**Calculated mean nearest-neighbour distance and formation energy of crystals that contain niobium**

This table gathers calculated values of mean nearest-neighbour distance and formation energy for 7 crystals that contain niobium. The calculations used PBE and were run in the unnamed plane-wave code. Unlike the other columns, the mean atomic mass follows from the composition.

| crystal | mean nearest-neighbour distance (Å) | mean atomic mass (u) | formation energy (eV/atom) |
|---|---|---|---|
| TiTa2NbSi8 (C222) | 2.5516 | 60.6 | -0.50 |
| NbInO4 (Pban) | 1.9472 | 45.3 | -2.14 |
| HfNbN2 (C2/m) | 2.2305 | 74.9 | -1.35 |
| Hf3NbO8 (I-42m) | 2.0400 | 63.0 | -3.11 |
| LaNbAlPbO6 (P4/nmm) | 2.0918 | 56.2 | -2.55 |
| Na2TaNbO6 (R3) | 2.0221 | 41.6 | -2.57 |
| Hf5Nb (Cm) | 3.0708 | 164.2 | 0.09 |

Hf5Nb shows the largest mean nearest-neighbour distance in the table, at 3.0708 Å, while NbInO4 shows the smallest, at 1.9472 Å. Crystals with a larger mean nearest-neighbour distance tend to have a higher mean atomic mass as well. Compare TiTa2NbSi8 and HfNbN2: the mean nearest-neighbour distance is larger for TiTa2NbSi8 (2.5516 Å against 2.2305 Å), while the mean atomic mass of TiTa2NbSi8 is lower (60.6 u against 74.9 u).